## Computed elastic constant C12, Young's modulus, maximum zone-centre phonon frequency without LO shift and elastic constant C44 of crystals of space group P3m1 that contain sulfur

Below are the elastic constant C12, Young's modulus, maximum zone-centre phonon frequency without LO shift and elastic constant C44 of 17 crystals of space group P3m1 that contain sulfur. These were computed, not measured. We used PBE+D3(BJ) as run in the unnamed plane-wave code.

| crystal | C12 (GPa) | Young's modulus (GPa) | max. phonon at Γ, no LO shift (cm⁻¹) | C44 (GPa) |
|---|---|---|---|---|
| In4Se3S | 21 | 37 | 258.7 | 9 |
| Ga4Te2SeS | 21 | 44 | 294.3 | 10 |
| Hf2Se3S | 24 | 65 | 301.4 | 13 |
| HfSeS | 25 | 66 | 302.0 | 13 |
| Zr4Te3Se3S2 | 39 | 42 | 307.1 | 8 |
| Zr2Se3S | 23 | 64 | 310.8 | 14 |
| ZrHf2Se5S | 24 | 65 | 313.7 | 14 |
| HfSnSe2S2 | 28 | 55 | 327.2 | 9 |
| Zr2SeS3 | 26 | 66 | 336.3 | 13 |
| Ga3InS4 | 28 | 51 | 345.0 | 11 |
| Ti2Se3S | 27 | 76 | 360.6 | 21 |
| ZrNb2SnS8 | 33 | 74 | 379.9 | 16 |
| WSnSeS3 | 38 | 57 | 387.9 | 8 |
| Al4TeSe2S | 24 | 46 | 461.0 | 9 |
| Al8Se5S3 | 27 | 48 | 478.3 | 9 |
| SiSeS | 41 | 76 | 516.4 | 12 |
| ScInCS | 51 | 57 | 616.0 | 11 |

In Ti2Se3S 27 GPa, Zr2Se3S 23 GPa, Hf2Se3S 24 GPa, one element moved down its group. The elastic constant C12 followed no single direction. We saw a tendency in the table. Where the elastic constant C12 was higher, the maximum zone-centre phonon frequency without LO shift was mostly higher too. An exception appeared with Zr4Te3Se3S2. Its elastic constant C12 of 39 GPa exceeded the 24 GPa of Al4TeSe2S. Its maximum zone-centre phonon frequency without LO shift of 307.1 cm⁻¹ was nonetheless lower than that of Al4TeSe2S, which was 461.0 cm⁻¹. Among the crystals that contain selenium, 14 in all, the elastic constant C12 averaged 28 GPa. The remaining crystals averaged 37 GPa. Whether each crystal can be made was not settled by these calculations. Some are paper crystals only.